### Table of maximum gap near the Fermi level and distance to the site's neighbours for point defects in crystals that contain lead

The table holds the maximum gap near the Fermi level and distance to the site's neighbours of 11 point defects in crystals that contain lead. All values are my own calculations with PBEsol, run in GPAW.

```
crystal    crystal structure                             defect  max. gap near the Fermi level (eV)  mean distance to neighbours (Å)
Sn2PbC3                 P3m1         Al-doped, cell of 24 atoms                                 0.2                           2.0660
PbSb2Te4                   –  Ag-doped, sheet, cell of 28 atoms                                 0.7                           2.9901
Ba2PbO4               I4/mmm                           12.5% Cl                                 0.8                           2.6853
Si5PbC6                 P3m1         Al-doped, cell of 36 atoms                                 1.1                           2.0267
Rb2PbCl6               Fm-3m         Zr-doped, cell of 36 atoms                                 1.5                           2.4558
SrTi2PbO6               P4mm                           16.7% Cl                                 1.6                           2.3755
TlPbI3                  Cmcm                           16.7% Se                                 1.9                           2.9076
PbCl2                   Pnma                             25% Sb                                 1.9                           2.9668
PbF2                    Pnma         Ga-doped, cell of 24 atoms                                 2.3                           2.3838
CaPbF4                P2_1/m                            12.5% O                                 2.9                           2.2958
GePbB2O6                 R-3         Zn-doped, cell of 40 atoms                                 3.2                           1.9298
```

The distance to the site's neighbours ranges from 1.9298 Å for Zn-doped GePbB2O6 to 2.9901 Å for Ag-doped PbSb2Te4. I see no clear relation between the distance to the site's neighbours and the maximum gap near the Fermi level in this table.